### Table of net spin moments per atom for crystals of space group P4/mmm

We calculate the net spin moments per atom of 16 crystals of space group P4/mmm with PBE in FLEUR, and the table below gives the results. Before these calculations, PBEsol relaxes all crystal structures. The formula alone gives the mean atomic mass, so this column is not a calculated result.

```
crystal    mean atomic mass (u)  net moment per atom (μB)
Mn6ZnAgC2                 52.69                      1.46
Ba2TaRuO6                 65.27                      0.10
Ba2TaVO6                  60.25                      0.18
Sr2CrCuO4                 44.35                      0.46
Mn5Co4Ni                  56.91                      2.06
Mn3NiN                    47.50                      0.93
Co3Ir                     92.25                      1.10
YTiAl2O6                  28.67                      0.10
La2NiSiO6                 46.06                      0.05
GaFe6Sn                   65.44                      1.68
Al5CoW2                   70.19                      0.20
FeCo6Pt                   75.57                      1.60
Cr2PdRu                   77.87                      0.00
Mn6ZnAgN2                 53.09                      1.07
Ba2TaFeO6                 60.74                      0.40
AlFeCo2                   50.17                      1.20
```

Mn5Co4Ni has the largest net spin moment per atom in the table, 2.06 μB, and Cr2PdRu has the smallest net spin moment per atom, 0.00 μB. We find no clear link between net spin moment per atom and mean atomic mass here.